## Calculated values for crystals of three elements, band gaps

This memo covers 13 crystals of three elements. Their band gaps come from HSE03 calculations run in VASP and are given in the table that follows. Before these calculations, all structures had been relaxed with r2SCAN. The mean atomic mass is listed for reference only. It is taken from the formula and was not calculated.

| crystal | structure | band gap (eV) | mean atomic mass (u) |
|---|---|---|---|
| HfTi5Sn4 | P4/m | 0.00 | 89 |
| HfTi5Si4 | P4/m | 0.00 | 53 |
| CuInS2 | I-42d | 1.03 | 61 |
| ZrTiO4 | Pmmm | 3.11 | 34 |
| InBiTe2 | R-3m | 0.00 | 145 |
| KSnI3 | cubic perovskite | 0.63 | 108 |
| Mg4Cd3O7 | Imm2 | 2.42 | 39 |
| Sc4AlN5 | Immm | 1.05 | 28 |
| Ga2PN | Cm | 0.61 | 46 |
| Nb6AlSn | Pm-3 | 0.00 | 88 |
| Sr3Mn2O8 | R-3m | 2.90 | 39 |
| NbInO4 | P2/c | 4.46 | 45 |
| ScH2F | P4/mmm | 3.43 | 16 |

The table shows an inverse tendency between mean atomic mass and band gap. A higher mean atomic mass mostly comes with a smaller band gap. When NbInO4 and Sc4AlN5 are compared, the tendency is reversed: NbInO4 has the higher mean atomic mass, 45 u against 28 u, yet its band gap is larger, 4.46 eV against 1.05 eV. Group the rows into the 4 crystals that contain oxygen and the rest. The first group has a mean band gap of 3.22 eV, the second a mean of 0.75 eV.